8 crystals of space group Pmmm were calculated with PBE in VASP 6.6.1. The table gives their volume per atom and net spin moment per atom.

```
crystal   volume per atom (Å³)  net moment per atom (μB)
Cr3SiO8                   9.27                       0.5
TiVO4                    10.37                       0.2
V3WO8                    10.46                       0.3
CdFeO2                   12.08                       0.0
FeNi2Pt3                 13.61                       0.9
TiAlCoPt                 14.08                       0.2
FePd2Pt3                 14.99                       0.7
Mn2AuPd                  15.24                       0.0
```

The net spin moment per atom and the volume per atom do not follow each other in any clear way here. The 4 crystals that contain oxygen have a mean volume per atom of 10.54 Å³, the others one of 14.48 Å³. Mn2AuPd has the largest volume per atom in the table, 15.24 Å³, and Cr3SiO8 the smallest, 9.27 Å³.